### Table of calculated elastic constant C11, elastic constant C33, density and formation energy: crystals of two elements

Calculations with LDA in the unnamed code were carried out for 12 crystals of two elements. The resulting elastic constant C11, elastic constant C33, density and formation energy are summarized in the table.

```
crystal  structure  C11 (GPa)  C33 (GPa)  density (g/cm³)  formation energy (eV/atom)
InAs      wurtzite        100        117            5.761                       -0.19
InP       wurtzite        119        139            4.899                       -0.21
ZnAg        P4/mmm        135        149            9.882                       -0.07
GaAs      wurtzite        141        165            5.466                       -0.31
MoPb2       P6_222        159        233           13.439                        0.64
Si11Sn          R3        176        203            2.870                        0.05
Sc4C3         R-3m        182        192            3.362                       -0.34
TaP          P-62m        221        305           10.234                       -0.39
TaC          P-62m        311        573           13.724                       -0.14
Cu4Pt         R-3m        372        338           12.497                       -0.03
WSi2        I4/mmm        457        576           10.108                       -0.44
BN           P-6m2        925         29            2.380                       -1.51
```

The elastic constant C33 is highest for WSi2 (576 GPa) and lowest for BN (29 GPa). A broad positive relation between density and elastic constant C33 is seen: the crystals with a higher density mostly show a higher elastic constant C33. The tendency does not hold for InAs and Si11Sn. With a density of 5.761 g/cm³, InAs exceeds Si11Sn (2.870 g/cm³), but its elastic constant C33, 117 GPa, is lower than that of Si11Sn, 203 GPa. Nearly matching densities (10.234 g/cm³ and 10.108 g/cm³) are found for TaP and WSi2, yet their elastic constants C33 of 305 GPa and 576 GPa are clearly distinct.